## Computed maximum shift of a host atom and gap between filled and empty levels of selenium vacancies in crystals that contain selenium

The table lists maximum shift of a host atom and gap between filled and empty levels for 16 selenium vacancies in crystals that contain selenium, all calculated with PBEsol in VASP.

```
crystal	crystal structure	defect	max. shift of a host atom (Å)	gap between filled and empty levels (eV)
La2SeO2	P-3m1	Se vacancy, cell of 29 atoms	0.022	0.036
SrMgSe2	R-3m	Se vacancy, −1.5% biaxial strain in the (0001) plane, cell of 27 atoms	0.069	0.593
TlBiSe2	R-3m	Se vacancy, cell of 27 atoms	0.142	0.516
Sb4Se5S	–	Se vacancy (site 2 of 3), sheet, cell of 19 atoms	0.143	0.260
TeSe5	C2	Se vacancy (site 2 of 3), cell of 35 atoms	0.235	0.000
RuSe2	Pa-3	Se vacancy, cell of 23 atoms	0.328	0.150
CdSe2	Pa-3	Se vacancy, cell of 23 atoms	0.335	0.614
Na2Li2TeSe	R3m	Se vacancy, cell of 23 atoms	0.447	0.577
Zn3SeS2	P3m1	Se vacancy, cell of 23 atoms	0.456	1.244
Mg4TeSe3	P3m1	Se vacancy (site 2 of 3), cell of 31 atoms	0.515	1.318
Sn4Se5S3	Cm	Se vacancy (site 1 of 3), cell of 23 atoms	0.560	0.040
Sn4Se3S5	R3m	Se vacancy, cell of 23 atoms	0.583	0.000
CdHg2Se3	C2	Se vacancy (2-fold site), cell of 23 atoms	0.613	0.809
TaSeS	–	Se vacancy, sheet, cell of 35 atoms	0.687	0.000
Zn5HgSe6	Pm	Se vacancy (site 3 of 6), cell of 23 atoms	0.956	0.770
Cu2HgSnSe4	I-42m	Se vacancy, cell of 31 atoms	2.278	0.000
```

No clear relation between maximum shift of a host atom and gap between filled and empty levels shows up in this table. The 3 crystals that contain mercury have a mean maximum shift of a host atom of 1.282 Å, against 0.348 Å for the rest. The largest maximum shift of a host atom in the table belongs to the Se vacancy in Cu2HgSnSe4 (2.278 Å), the smallest maximum shift of a host atom to the Se vacancy in La2SeO2 (0.022 Å).